The following table gathers 6 crystals of the NiAs type that contain boron, together with their lattice parameter c and volume per atom as calculated at the LDA level in GPAW.

```
crystal,c (Å),volume per atom (Å³)
BN,3.98,5.22
CoB,3.73,7.78
RhB,4.06,9.82
BP,5.00,9.97
BS,5.35,10.29
LiB,3.09,10.29
```

Compare RhB and BP: their volume per atom is almost the same (9.82 Å³ and 9.97 Å³), but their lattice parameter c clearly differs, 4.06 Å against 5.00 Å. The volume per atom and the lattice parameter c do not appear to be related in any clear way for these crystals.